The density and volume per atom of crystals of space group Pmm2

Using PET-OMat-S+D3(BJ) in UPET, we calculated the density and volume per atom of 11 crystals of space group Pmm2, and the results are collected in the table below. The figure for mean atomic mass is no product of the calculations: the formula fixes it.

| crystal | density (g/cm³) | mean atomic mass (u) | volume per atom (Å³) |
|---|---|---|---|
| AlInAsP | 4.284 | 61.9 | 24.0 |
| ZnCd3SeS3 | 4.898 | 72.2 | 24.5 |
| GaInAsP | 4.986 | 72.6 | 24.2 |
| AlGaSbAs | 4.714 | 73.3 | 25.8 |
| Zn3CdSe4 | 5.389 | 78.1 | 24.0 |
| Cd4Se3S | 5.371 | 89.8 | 27.8 |
| Zr3HfSe8 | 5.834 | 90.3 | 25.7 |
| Zn2BeHgTe4 | 6.298 | 106.3 | 28.0 |
| W3MoSe8 | 8.880 | 106.6 | 19.9 |
| AlAuTeSe | 7.523 | 107.6 | 23.8 |
| Cd2Hg2Te2SeS | 6.644 | 124.0 | 31.0 |

No crystal in the table has a density above that of W3MoSe8, which comes to 8.880 g/cm³, and none falls below that of AlInAsP, at 4.284 g/cm³. Where the density is higher, the mean atomic mass is usually higher as well.

The trend is not without exceptions. The density of W3MoSe8 is higher than that of Cd2Hg2Te2SeS, 8.880 g/cm³ compared with 6.644 g/cm³, but the mean atomic mass of W3MoSe8 is lower: 106.6 u against 124.0 u. Although its atoms are heavier, Cd2Hg2Te2SeS is less dense than W3MoSe8. This comes down entirely to space: each atom in Cd2Hg2Te2SeS occupies 31.0 Å³, compared with 19.9 Å³ in W3MoSe8. If the table is split in two, the 3 crystals that contain arsenic average 4.661 g/cm³ in density, while the remaining ones average 6.355 g/cm³.